We calculate the formation energy and volume per atom of 9 crystals that contain bismuth with PET-OMAD-S, using UPET 0.3.1, and collect the results in the table below.

\begin{tabular}{lrr}
\hline
crystal & formation energy (eV/atom) & volume per atom (Å³) \\
\hline
BaCa2BiN (P4/mmm) & -0.94 & 26.625 \\
Li3BiTe4 (I-42m) & -0.43 & 31.590 \\
BiP (R3m) & 0.06 & 24.905 \\
Cs2TaBiS6 (Fm-3m) & -0.67 & 27.144 \\
InBBi2 (R3m) & 0.53 & 26.460 \\
Ag3Bi (P-6m2) & 0.18 & 20.375 \\
Y4Bi3As (Pm-3m) & -1.06 & 28.732 \\
GaAuBi2 (P4/mmm) & 0.08 & 23.846 \\
InBi3N4 (I4/mmm) & 0.59 & 15.511 \\
\hline
\end{tabular}

Of all entries, Li3BiTe4 shows the largest volume per atom (31.590 Å³) and InBi3N4 the smallest (15.511 Å³). In general, a larger volume per atom goes with a lower formation energy in this table. Li3BiTe4 does not fit this tendency: its volume per atom is larger than that of BaCa2BiN (31.590 Å³ against 26.625 Å³), yet its formation energy is higher, -0.43 eV/atom against -0.94 eV/atom. The volume per atom is 26.625 Å³ for BaCa2BiN and 26.460 Å³ for InBBi2, almost equal. The formation energy, however, is -0.94 eV/atom for BaCa2BiN and 0.53 eV/atom for InBBi2.